For each of 9 films that contain copper, the table gives the surface energy and mean nearest-neighbour distance as calculated with PBE+D3 in CP2K.

| crystal | crystal structure | film | surface energy (J/m²) | mean nearest-neighbour distance (Å) |
|---|---|---|---|---|
| Cu2SeBr(11-20) | R3m | 5.8 Å | 0.524 | 2.37 |
| LaCuSb2(100) | P4/nmm | 6.6 Å | 1.124 | 2.86 |
| CuAuSn2(010) | Pnnm | 10.9 Å | 0.947 | 2.68 |
| GaCuSe2(110) | I-42d | 6.0 Å | 0.579 | 2.39 |
| MgAl2Cu(010) | Cmcm | 4.6 Å | 1.350 | 2.56 |
| LaCuSeO(100) | P4/nmm | 4.1 Å | 0.883 | 2.36 |
| CuBiTeO(100) | P4/nmm | 6.0 Å | 0.669 | 2.40 |
| Sr2CuO3(001) | Immm | 12.7 Å | 0.833 | 2.16 |
| CuBi(11-20) | NiAs type | 8.7 Å | 0.900 | 2.64 |

The mean nearest-neighbour distance is largest for LaCuSb2(100) (2.86 Å) and smallest for Sr2CuO3(001) (2.16 Å). The surface energy and the mean nearest-neighbour distance tend to move together in this set: crystals with a higher surface energy usually have a larger mean nearest-neighbour distance. An exception to this is MgAl2Cu(010). Its surface energy (1.350 J/m²) is higher than that of CuAuSn2(010) (0.947 J/m²), yet its mean nearest-neighbour distance (2.56 Å) is smaller than the 2.68 Å of CuAuSn2(010).